## Calculated band gaps of crystals of space group I-4m2

Listed: band gaps of 16 crystals of space group I-4m2, computed with MS2 in VASP 6.6.1. Structures were relaxed beforehand with PBEsol, not with the method used here. Mean atomic masses are taken from the formulas, not from the calculations.

```
crystal    band gap (eV)  mean atomic mass (u)
ZrHfSi2O8           5.20                    38
HfSi2SnO8           3.34                    40
KLiZnS2             3.10                    35
HfTiSi2O8           3.03                    34
HfSi2GeO8           1.92                    36
ZnCd2SeS2           1.42                    72
Mg4SbNCl2           0.89                    38
AlIn2Sb3            0.61                   104
Mg4SbI2N            0.17                    61
BaNbMnBi2           0.00                   141
FeCoNi2             0.00                    58
BaNbMnAs2           0.00                    87
CoNi2Cu             0.00                    60
LaEuVPO8            0.00                    42
LaEuV2O8            0.00                    43
GaIn2Sb3            0.00                   111
```

A tendency is seen: as the band gap rises, the mean atomic mass mostly falls. Compare ZnCd2SeS2 (band gap 1.42 eV, mean atomic mass 72 u) with LaEuVPO8 (band gap 0.00 eV, mean atomic mass 42 u). ZnCd2SeS2 has the larger band gap, yet the higher mean atomic mass. The mean band gap is 3.37 eV for the 4 crystals that contain hafnium and 0.52 eV for all others.